Work function and density of states near the Fermi level of films with (100) faces

The work function and density of states near the Fermi level given here for 19 films with (100) faces come from PBEsol calculations in SIESTA. Structures had been relaxed with PBE before these calculations.

```
crystal          crystal structure                     film  work function (eV)  DOS within 0.2 eV of the Fermi level (states/eV per atom)
HfTiN2(100)                 P4/nmm                    7.8 Å                 3.1                                                       0.53
LaNi2SiSn(100)                I4mm                    8.5 Å                 3.7                                                       0.66
MnFeNi2(100)                 I-4m2                    5.3 Å                 4.1                                                       1.05
Pt2SiGe(100)                  Pmma                    7.5 Å                 5.0                                                       0.28
LaNiBN(100)                 P4/nmm                    5.6 Å                 2.7                                                       0.50
FeNi3(100)                  I4/mmm                    5.3 Å                 4.6                                                       1.24
Mg4ZnPd(100)                  C2/m                   10.0 Å                 2.7                                                       0.34
WGe2(100)                   I4/mmm                    6.7 Å                 4.7                                                       0.75
Nb2Mo3(100)                   C2/m                    6.5 Å                 3.8                                                       1.19
Ta4Nb2SiC5(100)                  –  10 Å, Nb at the surface                 3.6                                                       0.41
Ba2PdO3(100)                  Immm                    7.7 Å                 1.7                                                       0.21
Hf4N3(100)                  I4/mmm                    6.8 Å                 2.4                                                       0.51
LaSbTe(100)                 P4/nmm                   11.1 Å                 4.2                                                       0.48
TiVO4(100)                   I-4m2                    7.5 Å                 4.7                                                       0.40
ZrTiN(100)                  Pmn2_1                    7.9 Å                 2.6                                                       0.82
GaSb(100)                    I-4m2                   11.1 Å                 4.3                                                       0.34
ZnNiSn8(100)                  C222                    6.5 Å                 4.0                                                       0.34
VO2(100)                  P4_2/mnm                   11.5 Å                 5.7                                                       0.45
ZrSi(100)                     Pnma                    7.0 Å                 2.4                                                       0.54
```

The density of states near the Fermi level and the work function show no clear relation in this table.